Maximum gap near the Fermi level and defect formation energy for a set of germanium vacancies

This section reports maximum gap near the Fermi level and defect formation energy of 18 germanium vacancies, computed with PBEsol in VASP.

\begin{tabular}{lrrrr}
\hline
crystal & crystal structure & defect & max. gap near the Fermi level (eV) & defect formation energy (eV) \\
\hline
Si7Ge & Cm & Ge vacancy, cell of 31 atoms & 0.233 & 2.7 \\
ZnTl2GeSe4 & I-42m & Ge vacancy, cell of 31 atoms & 0.301 & 4.2 \\
Ag2GeS3 & Cmc2\_1 & Ge vacancy, cell of 35 atoms & 0.396 & 2.3 \\
SiGe3Sn2N8 & C2/m & Ge vacancy (6-fold site), cell of 27 atoms & 0.581 & 6.9 \\
Cs2GeCl6 & Fm-3m & Ge vacancy, cell of 35 atoms & 0.729 & 6.8 \\
GeSnSe4 & I-4 & Ge vacancy, +0.8\% biaxial strain in the (001) plane, cell of 29 atoms & 1.111 & 1.8 \\
Ge3N4 & P31c & Ge vacancy (site 2 of 2), cell of 27 atoms & 1.420 & 8.9 \\
MgTi2GeO6 & R3 & Ge vacancy, cell of 39 atoms & 1.447 & -0.5 \\
GeO2 & P3\_121 & Ge vacancy, cell of 26 atoms & 1.641 & 12.0 \\
CsRbGe2Br6 & Pm & Ge vacancy (site 2 of 2), cell of 29 atoms & 1.644 & 1.5 \\
SiGe5N8 & Pm & Ge vacancy (site 1 of 5), cell of 27 atoms & 1.717 & 9.5 \\
Ge2SiN4 & Cc & Ge vacancy (site 2 of 2), cell of 27 atoms & 1.865 & 8.3 \\
SiGe2SnO8 & Cmmm & Ge vacancy, cell of 23 atoms & 1.927 & 11.0 \\
Si3Ge3N8 & P-6 & Ge vacancy, cell of 27 atoms & 2.463 & 9.5 \\
HfGeO4 & Cmmm & Ge vacancy, cell of 23 atoms & 2.634 & 11.0 \\
YTaGe2O8 & I-4m2 & Ge vacancy (site 2 of 2), cell of 35 atoms & 2.841 & 10.8 \\
ZrHfGe2O8 & I-4m2 & Ge vacancy (site 2 of 2), cell of 35 atoms & 2.985 & 11.6 \\
Mg2SiGeO6 & R3 & Ge vacancy, cell of 39 atoms & 3.847 & 10.8 \\
\hline
\end{tabular}

The defect formation energy ranges from -0.5 eV for the Ge vacancy in MgTi2GeO6 to 12.0 eV for the Ge vacancy in GeO2. A larger maximum gap near the Fermi level mostly goes with a higher defect formation energy in this set.

A counterexample is the Ge vacancy in CsRbGe2Br6 against the Ge vacancy in SiGe3Sn2N8: its maximum gap near the Fermi level is larger (1.644 eV against 0.581 eV), but its defect formation energy of 1.5 eV is lower than the 6.9 eV of the Ge vacancy in SiGe3Sn2N8. The mean defect formation energy is 9.5 eV over the 7 crystals that contain oxygen and 5.7 eV over all other entries.

Only neutral defects are considered. Atoms are exchanged with the pure elements.